Calculations with PBEsol in Quantum ESPRESSO 7.5 give the change in volume per atom and distance to the site's neighbours of the 10 point defects in crystals that contain nitrogen collected in the table.

| crystal | crystal structure | defect | change in volume (%) | mean distance to neighbours (Å) |
|---|---|---|---|---|
| Sc3InN4 | R-3m | Zn-doped, cell of 32 atoms | -1.2 | 2.28 |
| Al3Ga3P2N4 | Cm | 25% C | -5.0 | 1.96 |
| YN | rock salt | C-doped, cell of 32 atoms | 0.7 | 2.46 |
| B4AsN3 | P3m1 | 8.33% C | 2.0 | 1.62 |
| Ti2NbVN4 | Pmmm | 25% H | -1.8 | 2.13 |
| Sc3In2N5 | C2/m | Zn-doped, cell of 30 atoms | -1.2 | 2.29 |
| GaIn3N4 | P-43m | Mg-doped, cell of 32 atoms | 0.9 | 2.10 |
| InN | zinc blende | Ti-doped, cell of 32 atoms | -1.2 | 1.95 |
| In3As2N | P3m1 | 25% S | -0.3 | 2.62 |
| GaAlN2 | C222 | Hg-doped, −1.5% biaxial strain in the (110) plane, cell of 32 atoms | 2.2 | 2.19 |

Looking down the column for distance to the site's neighbours, we find the largest value for In3As2N with 25% S (2.62 Å) and the smallest for B4AsN3 with 8.33% C (1.62 Å). Knowing the distance to the site's neighbours of a crystal in this table tells us little about its change in volume per atom. Although Al3Ga3P2N4 with 25% C and Ti-doped InN are almost alike in distance to the site's neighbours (1.96 Å against 1.95 Å), they are clearly apart in change in volume per atom, with -5.0 % and -1.2 %.